### Change in volume per atom and density of states near the Fermi level of point defects in crystals that contain tellurium

Below are rev-vdW-DF2 values of change in volume per atom and density of states near the Fermi level for 10 point defects in crystals that contain tellurium, obtained with VASP.

```
crystal     crystal structure                      defect  change in volume (%)  DOS within 0.4 eV of the Fermi level (states/eV per atom)
PtTeSe                  P-3m1                      25% Bi                 0.838                                                        0.4
TiMoTe2S2                P3m1  Bi-doped, cell of 24 atoms                 3.902                                                        0.4
CdSiGe2Te5               P3m1  Al-doped, cell of 36 atoms                -0.143                                                        0.5
TiTeSe                  P-6m2                    12.5% Nb                 0.027                                                        0.7
W3MoTe8                    Pm                    6.25% Br                 0.086                                                        0.3
W2Te3S                     Pm                    12.5% Sb                 2.657                                                        0.4
PtTe                     R-3m  Sb-doped, cell of 28 atoms                -0.385                                                        0.5
Hf4TeSe7                 P3m1                    14.3% Cl                -2.041                                                        0.3
Cd2TeSe                P4/nmm                    6.25% Ga                -0.549                                                        0.3
HfTaTe4                  P2/m  Bi-doped, cell of 24 atoms                -0.155                                                        0.5
```

No clear trend links the change in volume per atom to the density of states near the Fermi level for these crystals.